# Crystals that contain arsenic and their calculated density and Poisson's ratio

For this numerical experiment the density and Poisson's ratio of 17 crystals that contain arsenic were calculated with rev-vdW-DF2, using VASP, and the results are collected in the following table. The mean atomic mass in the table is not a result of the calculations but follows directly from the chemical formula.

| crystal | mean atomic mass (u) | density (g/cm³) | Poisson's ratio |
|---|---|---|---|
| AsP (Cmc2_1) | 52.9 | 4.194 | 0.2425 |
| As4Se3 (R-3m) | 76.7 | 5.596 | 0.2427 |
| GaBAsN (P-6m2) | 42.4 | 4.331 | 0.2516 |
| AlGaSbAs (Pmm2) | 73.3 | 4.613 | 0.2538 |
| GaBAsN (Amm2) | 42.4 | 4.208 | 0.3298 |
| BAs (P-6m2) | 42.9 | 3.888 | 0.2353 |
| As3P (R-3m) | 63.9 | 5.087 | 0.2225 |
| As2O3 (Fd-3m) | 39.6 | 4.026 | 0.1932 |
| As2Te2Se (R-3m) | 96.8 | 6.051 | 0.2356 |
| AlBAsN (Amm2) | 31.7 | 3.196 | 0.3480 |
| B3AsN2 (R32) | 22.6 | 2.823 | 0.2372 |
| AsP (R3m) | 52.9 | 4.558 | 0.1827 |
| AsP3 (R-3m) | 42.0 | 3.836 | 0.2004 |
| BAs (zinc blende) | 42.9 | 5.130 | 0.1462 |
| AsN (Cmc2_1) | 44.5 | 4.969 | 0.1718 |
| AsP5 (Cm) | 38.3 | 3.174 | 0.1912 |
| Sn2AsBr (Pmn2_1) | 98.1 | 5.557 | 0.2312 |

Of all the crystals listed, AlBAsN shows the highest Poisson's ratio (0.3480) and BAs (zinc blende) the lowest (0.1462). Comparing the Poisson's ratio with the density, we find no consistent pattern in these data. The comparison of AsP (Cmc2_1) with As4Se3 shows that a similar Poisson's ratio (0.2425 and 0.2427) can go along with a distinctly different density (4.194 g/cm³ and 5.596 g/cm³). The mean Poisson's ratio amounts to 0.2784 among the 3 crystals that contain gallium and to 0.2200 among the remaining ones.